Table of gap between filled and empty levels and maximum atomic spin moment for point defects in crystals that contain oxygen

Calculations with PBE in VASP gave the gap between filled and empty levels and maximum atomic spin moment of 10 point defects in crystals that contain oxygen. The table shows the results. The crystal structures had been relaxed with PBEsol before these calculations.

```
crystal    crystal structure                                             defect  gap between filled and empty levels (eV)  max. spin moment of an atom (μB)
Mg2Ti3O8              P6_3mc         Mg vacancy (6-fold site), cell of 25 atoms                                     0.000                               0.2
SrTiO3                  Amm2                         Bi-doped, cell of 30 atoms                                     0.000                               0.2
ZrO2                  P2_1/c                          P-doped, cell of 24 atoms                                     0.684                               0.3
ZrTiO4                Pmc2_1                                            6.25% P                                     0.755                               0.3
ScNbGe2O8                I-4  Nb-on-Ge antisite (site 2 of 2), cell of 24 atoms                                     0.000                               0.4
HfO2                  rutile                                            12.5% N                                     0.113                               0.5
BaO2                  I4/mmm                                              25% F                                     0.021                               0.7
WO3                ReO3 type                        W vacancy, cell of 31 atoms                                     0.000                               0.7
SiGeO4                  P2_1                       Si vacancy, cell of 23 atoms                                     1.118                               0.8
MnMoO4                  P2/c                         In-doped, cell of 24 atoms                                     0.000                               4.2
```

In this set, the gap between filled and empty levels does not follow the maximum atomic spin moment in any clear way.